The table lists the formation energy and volume per atom of 8 crystals of three elements. I calculated all values with PBE in GPAW.

| crystal | formation energy (eV/atom) | volume per atom (Å³) |
|---|---|---|
| In6SbAs5 (P3m1) | −0.217 | 30.56 |
| CsTi2P2 (I4/mmm) | −0.823 | 26.69 |
| Sn8Se5S3 (C2/m) | −0.418 | 26.58 |
| Sn2SN (P4/mmm) | 0.440 | 19.68 |
| TaWGe2 (P4/mmm) | 0.504 | 17.66 |
| ZnSO4 (I-4) | −1.395 | 15.90 |
| Co2AgSn (Heusler) | 0.235 | 14.69 |
| Zr2HfN3 (I4/mmm) | −1.739 | 11.95 |

Of the crystals in the table, In6SbAs5 has the largest volume per atom, at 30.56 Å³, and Zr2HfN3 has the smallest volume per atom, at 11.95 Å³. In this table, the volume per atom and the formation energy show no clear relation. I expect the volumes from PBE to be slightly larger than measured, and the densities therefore slightly too low.